Lattice parameter a and density in crystals with the rock-salt structure

I ran RPBE+D3(BJ) calculations in GPAW on 9 crystals with the rock-salt structure to get their lattice parameter a and density. The table gives the results.

```
crystal  a (Å)  density (g/cm³)
CaO      4.588              3.9
MgO      4.082              3.9
TiC      4.148              5.6
ZrC      4.505              7.5
ZrN      4.398              8.2
CdO      4.581              8.9
HgS      5.253             10.7
HfN      4.399             15.0
TaN      4.262             16.7
```

As far as I can tell, the lattice parameter a and the density vary independently in this table. A similar lattice parameter a does not mean a similar density here: ZrN has 4.398 Å and 8.2 g/cm³, HfN has 4.399 Å and 15.0 g/cm³.